Here we give the ionisation energy and band gap of 10 films that contain indium. The values come from PBE calculations in VASP 6.6.1. The structures used here come from an earlier relaxation with r2SCAN.

```
crystal,crystal structure,film,ionisation energy (eV),band gap (eV)
Cs2NaInCl6(110),Fm-3m,14.8 Å,6.832,2.901
InP(11-20),wurtzite,8.3 Å,5.373,1.498
InI(001),Cmcm,11.7 Å,5.279,1.781
InN(110),zinc blende,14.1 Å,5.116,0.300
AlIn2As3(100),I-4m2,8.4 Å,4.979,1.062
InAs(110),zinc blende,6.4 Å,4.896,0.499
ScAlIn2N4(010),Cm,8.5 Å,4.792,1.155
AlGaIn3Sb5(11-20),R3m,9.0 Å,4.628,0.772
In3SbAsP(100),Imm2,10.9 Å,4.627,0.488
Ga3In3Sb2As4(010),Cm,19.2 Å,4.509,0.275
```

The ionisation energy is highest for Cs2NaInCl6(110) (6.832 eV) and lowest for Ga3In3Sb2As4(010) (4.509 eV). Crystals with a higher ionisation energy mostly have a larger band gap as well. There are exceptions. Among the departures from this tendency is InN(110). Its ionisation energy of 5.116 eV exceeds the 4.792 eV of ScAlIn2N4(010), whereas its band gap (0.300 eV) is smaller than the 1.155 eV found for ScAlIn2N4(010). Split the table in two. The 3 crystals that contain antimony have a mean ionisation energy of 4.588 eV. The remaining ones average 5.324 eV.